## Screening of sheets that contain selenium by ionisation energy, electron affinity and interlayer binding energy

For this screening we calculated the ionisation energy, electron affinity and interlayer binding energy of 12 sheets that contain selenium using PBE+D3(BJ) as implemented in VASP 6.6.1, and the results are collected in the table.

```
crystal                            form  ionisation energy (eV)  electron affinity (eV)  binding energy of the two layers (J/m²)
HfSe2           turned 180°, Se over Hf                     6.1                     5.6                                    0.381
TiSe2           turned 180°, Se over Se                     5.9                     5.6                                    0.356
SnSe2              parallel, Se over Sn                     5.9                     5.5                                    0.297
InSe               parallel, Se over Se                     5.7                     4.5                                    0.184
HfSeS             turned 180°, S over S                     5.7                     5.0                                    0.365
Y2Te2Se            parallel, Te over Te                     5.7                     5.0                                    0.259
Bi2Se3             parallel, Se over Bi                     5.6                     5.0                                    0.337
PtSe2              parallel, Se over Se                     5.3                     4.5                                    0.292
Sb2Se3          turned 180°, Se over Se                     5.2                     4.8                                    0.225
Bi2Te2Se           parallel, Te over Te                     5.2                     4.5                                    0.235
MoSe2           turned 180°, Se over Mo                     5.0                     3.9                                    0.534
WSe2      turned 180°, Se over a hollow                     5.0                     3.6                                    0.504
```

Sorting by ionisation energy leaves the interlayer binding energy without a clear pattern.